### Computed density of states near the Fermi level, distance to the site's neighbours and change in volume per atom for point defects in crystals that contain silver

The table below gives the density of states near the Fermi level, distance to the site's neighbours and change in volume per atom of 8 point defects in crystals that contain silver. All values were obtained from PBEsol calculations carried out in the unnamed plane-wave code.

| crystal | crystal structure | defect | DOS within 0.4 eV of the Fermi level (states/eV per atom) | mean distance to neighbours (Å) | change in volume (%) |
|---|---|---|---|---|---|
| Co2CuAg | P-6m2 | 25% Au | 0.93 | 2.70 | 7.4 |
| Al2CuAg | P-6m2 | 11.1% In | 0.32 | 2.91 | 2.2 |
| CuAg5Sn2 | Pm | 25% Pb | 0.26 | 2.98 | 1.6 |
| In4CuAg | I422 | 25% Mg | 0.37 | 2.88 | 1.1 |
| K2Ag8Te3Se3 | Pmm2 | Ba-doped, cell of 32 atoms | 0.29 | 3.88 | −0.1 |
| In3Ni5AgAu7 | Amm2 | As-doped, cell of 32 atoms | 0.65 | 2.84 | −0.3 |
| AgPtBi2 | P-3m1 | Mg-doped, cell of 36 atoms | 0.37 | 2.85 | −0.9 |
| Ag4SnBi | F-43m | Si-doped, cell of 24 atoms | 0.34 | 3.29 | −2.1 |

The highest density of states near the Fermi level in the table is that of Co2CuAg with 25% Au (0.93 states/eV per atom), and the lowest is that of CuAg5Sn2 with 25% Pb (0.26 states/eV per atom). The density of states near the Fermi level broadly decreases as the distance to the site's neighbours increases across the table. Ba-doped K2Ag8Te3Se3 and CuAg5Sn2 with 25% Pb depart from this pattern: with 3.88 Å against 2.98 Å, Ba-doped K2Ag8Te3Se3 has the larger distance to the site's neighbours, yet its density of states near the Fermi level of 0.29 states/eV per atom is higher than the 0.26 states/eV per atom found for CuAg5Sn2 with 25% Pb. With distances to the site's neighbours of 2.84 Å and 2.85 Å, As-doped In3Ni5AgAu7 and Mg-doped AgPtBi2 are nearly matched, but the density of states near the Fermi level of As-doped In3Ni5AgAu7 is 0.65 states/eV per atom and that of Mg-doped AgPtBi2 is 0.37 states/eV per atom.